Values of volume per atom, maximum zone-centre phonon frequency without LO shift and Fermi velocity for crystals of space group Cmmm

Below are 11 crystals of space group Cmmm. Their volume per atom, maximum zone-centre phonon frequency without LO shift and Fermi velocity come from calculations with PBEsol, run in GPAW. One column needs no calculation at all. The mean atomic mass comes straight from the chemical formula.

```
crystal  volume per atom (Å³)  max. phonon at Γ, no LO shift (cm⁻¹)  mean Fermi velocity (×10⁵ m/s)  mean atomic mass (u)
TaNb                    17.60                                 167.3                             5.4                 136.9
ReW                     15.16                                 206.5                             7.0                 185.0
AgMo                    15.75                                 211.4                             5.6                 101.9
NbMo                    16.24                                 252.3                             7.9                  94.4
TiMo3                   15.35                                 260.7                             4.5                  83.9
TiNbGe2                 16.02                                 287.7                             4.1                  71.5
ZrSi                    17.46                                 331.3                             4.8                  59.7
TiNbSi2                 14.88                                 384.3                             4.2                  49.2
TaSi                    15.43                                 396.9                             8.3                 104.5
NbSi                    15.44                                 408.7                             7.1                  60.5
VSi                     12.72                                 434.1                             4.4                  39.5
```

Most crystals with a higher maximum zone-centre phonon frequency without LO shift have a lower mean atomic mass. This is a tendency, not a strict rule. Not every pair fits. Compare TaSi (maximum zone-centre phonon frequency without LO shift 396.9 cm⁻¹, mean atomic mass 104.5 u) with TiMo3 (maximum zone-centre phonon frequency without LO shift 260.7 cm⁻¹, mean atomic mass 83.9 u). The maximum zone-centre phonon frequency without LO shift is higher for TaSi, and yet the mean atomic mass is higher. Consider the series VSi 434.1 cm⁻¹, NbSi 408.7 cm⁻¹, TaSi 396.9 cm⁻¹. Only one element changes, moving down a group, and the maximum zone-centre phonon frequency without LO shift decreases every time.